Calculations with SevenNet-l3i5 in SevenNet 0.13.0 provide the bulk modulus and volume per atom of the 14 crystals that contain aluminium compiled below.

| crystal | structure | bulk modulus (GPa) | volume per atom (Å³) |
|---|---|---|---|
| MnAlFe2 | Heusler | 184 | 11.46 |
| Al4GeO8 | C2/m | 169 | 10.21 |
| Al2Co9Ge | P-3m1 | 158 | 11.41 |
| YAlGa2N4 | P-42m | 154 | 13.17 |
| TiAl4CoNi2 | Pmmm | 151 | 12.85 |
| ScAlGa2In2N6 | Cm | 148 | 13.35 |
| AlGaIn2N4 | P3m1 | 145 | 13.59 |
| VAlAg4O6 | F222 | 93 | 12.54 |
| Sr3CaAl6O13 | R3m | 85 | 16.29 |
| Al2Ga2As3P | Fmm2 | 68 | 22.88 |
| Al3SbAs2 | C222 | 60 | 26.11 |
| Al2GaSbAs2 | I-4m2 | 59 | 26.05 |
| AlGa2InSe6 | Cm | 19 | 26.65 |
| Na6ZnAlSn | Cm | 17 | 28.36 |

Among the entries, the highest bulk modulus belongs to MnAlFe2, at 184 GPa, and the lowest to Na6ZnAlSn, at 17 GPa. In most cases, the bulk modulus is lower where the volume per atom is larger. YAlGa2N4 and VAlAg4O6 depart from this tendency. YAlGa2N4 has the larger volume per atom (13.17 Å³ against 12.54 Å³), yet its bulk modulus (154 GPa) is higher than that of VAlAg4O6 (93 GPa). Averaged over the 3 crystals that contain arsenic, the bulk modulus is 62 GPa. For the remaining crystals, the mean is 120 GPa.